## Calculated values for crystals of space group I4/mmm, minimum optical phonon frequency, volume per atom, maximum zone-centre phonon frequency without LO shift and formation energy

For 13 crystals of space group I4/mmm we calculated the minimum optical phonon frequency, volume per atom, maximum zone-centre phonon frequency without LO shift and formation energy with PET-MAD-S 1.6, using UPET. The results are collected in the table below.

```
crystal     min. optical phonon at Γ (cm⁻¹)  volume per atom (Å³)  max. phonon at Γ, no LO shift (cm⁻¹)  formation energy (eV/atom)
Hf2Cu                                125.06                18.408                                159.52                       -0.15
Al2Mo                                263.14                15.060                                327.36                       -0.17
TaGa3                                100.31                15.453                                227.57                       -0.21
Ti2AlCu                              157.15                14.848                                374.85                       -0.27
LaAl8Cu4                              92.83                15.463                                332.03                       -0.33
ZnSn3Se2S2                           -86.20                24.014                                156.56                       -0.40
Ti3MoC4                              178.53                10.176                                614.41                       -0.84
Ti2Ta3C5                              79.41                10.768                                641.01                       -0.89
Li3AuI4                              -39.52                27.494                                203.40                       -1.10
ThGeSe                                67.85                24.266                                196.26                       -1.50
K2Na3I5                               23.92                37.762                                165.21                       -1.68
YSc2AlN4                            -245.81                11.596                                549.30                       -1.81
Na3ScBr4F2                           -55.52                34.713                                544.29                       -2.36
```

- The highest minimum optical phonon frequency in the table belongs to Al2Mo, and the lowest minimum optical phonon frequency belongs to YSc2AlN4.
- In most rows, a higher formation energy is paired with a higher minimum optical phonon frequency. Treat this as a tendency, not a rule.
- When ZnSn3Se2S2 and ThGeSe are compared, the tendency is reversed: ZnSn3Se2S2 has the higher formation energy, -0.40 eV/atom against -1.50 eV/atom, yet its minimum optical phonon frequency is lower, -86.20 cm⁻¹ against 67.85 cm⁻¹.

In the phonon table, a negative frequency stands for an imaginary one. When such a value appears, the structure is not stable in the form given and should not be treated as a stable result.